Band gaps of crystals of two elements

For 10 crystals of two elements, the table gives the band gaps. These values come from calculations with PBE, carried out in GPAW 26.7.0. The structures used here were not relaxed with the same method. They had been relaxed earlier with r2SCAN. The mean atomic mass in the table is taken from the formula rather than from the calculations.

| crystal | structure | band gap (eV) | mean atomic mass (u) |
|---|---|---|---|
| PdPt3 | Cu3Au type | 0.000 | 172.91 |
| AlSb | wurtzite | 1.013 | 74.37 |
| SiC | Cm | 0.000 | 20.05 |
| Ga2Se3 | Pnma | 1.317 | 75.27 |
| Ru2Ge3 | P-4c2 | 0.329 | 84.01 |
| InAg | C2/m | 0.000 | 111.34 |
| CdF2 | fluorite | 3.068 | 50.14 |
| GaAs | wurtzite | 0.505 | 72.32 |
| InCu | CsCl type | 0.000 | 89.18 |
| CoSi | P2_13 | 0.000 | 43.51 |

In this set, the band gap does not follow the mean atomic mass in any recognisable way.